The following table covers 6 crystals that contain phosphorus and gives their minimum direct gaps as calculated with RPBE+D3 in VASP 6.6.1. These calculations use structures previously relaxed with PBE. Unlike the other columns, the mean atomic mass follows from the formula rather than from the calculations.

```
crystal          minimum direct gap (eV)  mean atomic mass (u)
Li3PSe4 (I-42m)                     1.97                 45.96
AlInAsP (R3m)                       0.75                 61.92
Al3AsP2 (P3m1)                      2.41                 36.30
BaCd2P2 (P-3m1)                     0.89                 84.82
AlIn2As2P (Cm)                      0.58                 72.91
K4BeAsP (R3m)                       1.24                 38.76
```

At 2.41 eV, the minimum direct gap of Al3AsP2 is the largest in the set. AlIn2As2P has the smallest, 0.58 eV. A larger minimum direct gap usually goes with a lower mean atomic mass in this set. The trend fails for Li3PSe4 against K4BeAsP: Li3PSe4 leads in minimum direct gap (1.97 eV against 1.24 eV), but its mean atomic mass is higher (45.96 u against 38.76 u).